Crystals that contain carbon: volume per atom and density

For 15 crystals that contain carbon, volume per atom and density were computed. The method was PBE, and the program was VASP. The table shows the results. The mean atomic mass follows directly from the formula. It was not calculated.

```
crystal    structure  mean atomic mass (u)  volume per atom (Å³)  density (g/cm³)
B3C2          P6_3/m                    11                  6.87              2.7
C3N         P6_3/mmc                    13                  6.12              3.4
SiC3          I4/mmm                    16                  9.26              2.9
SiC3      Cu3Au type                    16                  8.30              3.2
Si3B2C2         R-3m                    19                  9.88              3.1
Si3C4          P-3m1                    19                  9.91              3.2
MgScC2N2        C2/m                    20                 11.66              2.9
Al3C          P6/mmm                    23                 16.15              2.4
Si4C           Im-3m                    25                 13.71              3.0
TiNi3C         Pm-3m                    47                 11.11              7.1
Zr2SiC        P4/mmm                    56                 15.13              6.1
Zr4Al2C       I4/mmm                    62                 20.46              5.0
Sn3C           Pm-3n                    92                 23.03              6.6
Zr2Pb3C3        Cmmm                   105                 28.69              6.1
W2C        CdI2 type                   127                 12.67             16.6
```

Sorted by mean atomic mass, the crystals show a mostly rising volume per atom. A crystal with a higher mean atomic mass usually has a larger volume per atom. Compare W2C and Al3C. For W2C, the mean atomic mass is 127 u, for Al3C it is 23 u. So the mean atomic mass of W2C is higher. But the volume per atom of W2C, 12.67 Å³, is smaller than that of Al3C, 16.15 Å³. Zr2Pb3C3 has the largest volume per atom in the table, 28.69 Å³. The smallest volume per atom belongs to C3N, with 6.12 Å³.